### Computed values of surface energy, band gap and mean nearest-neighbour distance for films with (11-20) faces

The surface energy, band gap and mean nearest-neighbour distance of 8 films with (11-20) faces were obtained from PBEsol calculations run in VASP, and the results are tabulated here.

\begin{tabular}{lrrrrr}
\hline
crystal & crystal structure & film & surface energy (J/m²) & band gap (eV) & mean nearest-neighbour distance (Å) \\
\hline
Pb5Te4Se(11-20) & R-3m & 6.8 Å & 0.5 & 0.00 & 3.069 \\
Sn2TeSe(11-20) & R-3m & 10.8 Å & 0.4 & 0.00 & 2.900 \\
Cd2TeSe(11-20) & P3m1 & 8.9 Å & 0.2 & 1.52 & 2.642 \\
AlGaIn3As5(11-20) & R3m & 4.2 Å & 0.5 & 1.57 & 2.483 \\
Al3In2As2P3(11-20) & R3m & 6.1 Å & 0.8 & 0.49 & 2.398 \\
Al3Ga2As3P2(11-20) & R3m & 5.9 Å & 0.9 & 0.26 & 2.393 \\
AlIn2P2N(11-20) & P3m1 & 3.8 Å & 0.6 & 1.83 & 2.184 \\
WMoN2(11-20) & P-6m2 & 8.5 Å & 2.1 & 0.00 & 2.105 \\
\hline
\end{tabular}

Where the mean nearest-neighbour distance was larger, the surface energy was usually lower. One counterexample was Pb5Te4Se(11-20), whose mean nearest-neighbour distance of 3.069 Å was larger than that of Cd2TeSe(11-20), at 2.642 Å. Its surface energy, 0.5 J/m², was nevertheless higher than the 0.2 J/m² found for Cd2TeSe(11-20). The 3 crystals that contain selenium had a mean surface energy of 0.4 J/m², the others one of 1.0 J/m².